Table of mean nearest-neighbour distance and density for crystals that contain aluminium

This table gives calculated mean nearest-neighbour distance and density for 10 crystals that contain aluminium. The method is PET-MAD-S 1.6, and the program is UPET 0.3.1. Mean atomic masses are given by the formula of each crystal and are not results of the calculations.

| crystal | mean nearest-neighbour distance (Å) | density (g/cm³) | mean atomic mass (u) |
|---|---|---|---|
| ScAlGaInN4 (Pm) | 1.959 | 5.02 | 39 |
| AlGa3PN3 (P3m1) | 1.973 | 4.88 | 39 |
| Al2Ga2C3 (R-3m) | 1.984 | 4.54 | 33 |
| YScAlN3 (Imm2) | 2.148 | 4.84 | 34 |
| Sc2AlInN4 (Cmmm) | 2.169 | 5.48 | 36 |
| Al5AsP4 (Imm2) | 2.379 | 2.64 | 33 |
| Al4In6SbAs8P (P1) | 2.527 | 4.87 | 77 |
| TiAl6Mo (P4/mmm) | 2.668 | 4.19 | 38 |
| TiVAl2 (P4/mmm) | 2.746 | 4.16 | 38 |
| Al7Ga (R-3m) | 2.820 | 3.35 | 32 |

As a rule, though not without exceptions, a larger mean nearest-neighbour distance goes with a lower density in this table. The tendency does not hold for Sc2AlInN4 and AlGa3PN3. The mean nearest-neighbour distance of Sc2AlInN4 is larger (2.169 Å against 1.973 Å), but its density is higher (5.48 g/cm³ against 4.88 g/cm³).

The trend also fails for Al4In6SbAs8P relative to Al2Ga2C3. Although its mean nearest-neighbour distance is larger (2.527 Å versus 1.984 Å), Al4In6SbAs8P has a density of 4.87 g/cm³, which is higher than the 4.54 g/cm³ of Al2Ga2C3. The mean nearest-neighbour distance ranges from 1.959 Å for ScAlGaInN4 to 2.820 Å for Al7Ga.